# Table of crystals that contain carbon with computed density of states near the Fermi level, density and volume per atom

For 11 crystals that contain carbon, we calculated density of states near the Fermi level, density and volume per atom with PBEsol as implemented in VASP 6.6.1, and the results are collected below. The mean atomic mass simply comes from the formula and is not an output of the calculations.

```
crystal            DOS within 0.2 eV of the Fermi level (states/eV per atom)  density (g/cm³)  volume per atom (Å³)  mean atomic mass (u)
Al2Os6C (P4/mmm)                                                         1.0            16.58                  13.4                   134
Lu2CoPtC2 (Pmmm)                                                         0.5            11.81                  14.7                   105
Hf2W2CN3 (P-6m2)                                                         0.4            14.86                  10.9                    97
Hf4TiC5 (R-3m)                                                           0.1            11.60                  11.8                    82
Zr2GaC (P6_3/mmc)                                                        0.4             6.60                  16.6                    66
Mo6BC3 (Amm2)                                                            0.6             9.47                  10.9                    62
Nb4C3 (R3m)                                                              0.4             7.92                  12.2                    58
Ca3ZrAs2C (P-6m2)                                                        0.4             3.73                  23.7                    53
YHfC4 (Pmmm)                                                             0.2             8.66                  10.1                    53
Nb3VC2N2 (P3m1)                                                          0.6             7.61                  10.4                    48
SrHfB4C4 (P4/m)                                                          0.1             6.03                   9.8                    36
```

The density runs from 3.73 g/cm³ for Ca3ZrAs2C up to 16.58 g/cm³ for Al2Os6C. The density and the mean atomic mass move in the same direction for most of these crystals, with a higher density generally meaning a higher mean atomic mass.

The tendency does not hold for YHfC4 compared with Zr2GaC. Although the density of YHfC4 is higher, at 8.66 g/cm³ against 6.60 g/cm³, its mean atomic mass of 53 u is lower than the 66 u of Zr2GaC. Zr2GaC has heavier atoms than YHfC4, yet it is less dense. That is because its atoms take up more room: 16.6 Å³ per atom compared with 10.1 Å³.